The volume per atom and density given here for 6 crystals of space group P6_3 that contain sulfur were obtained by calculation, with PBE as the method and Quantum ESPRESSO as the code.

| crystal | volume per atom (Å³) | density (g/cm³) |
|---|---|---|
| CsLiSO4 | 16.99 | 3.293 |
| NaLiSO4 | 13.46 | 2.220 |
| LiAgSO4 | 13.48 | 3.711 |
| Y3AlNiS7 | 20.23 | 3.946 |
| RbLiSO4 | 15.72 | 2.843 |
| KLiSO4 | 14.76 | 2.283 |

Looking at the volume per atom column, Y3AlNiS7 stands at the top with 20.23 Å³, whereas NaLiSO4, at 13.46 Å³, has the smallest volume per atom of the table. Comparing the columns shows that a larger volume per atom mostly accompanies a higher density, even if the pattern has exceptions. The tendency does not hold for LiAgSO4 and RbLiSO4. Here the crystal with the higher density is LiAgSO4 (3.711 g/cm³ against 2.843 g/cm³), but the volume per atom of LiAgSO4 (13.48 Å³) is smaller than that of RbLiSO4 (15.72 Å³). Density follows directly from two quantities: the mean atomic mass and the volume per atom. Dividing the first, in u, by the second, in Å³, and multiplying by 1.6605 yields the density in g/cm³. The series NaLiSO4 13.46 Å³, KLiSO4 14.76 Å³, RbLiSO4 15.72 Å³, CsLiSO4 16.99 Å³ differs in a single element that descends one group, and along it the volume per atom goes up each time.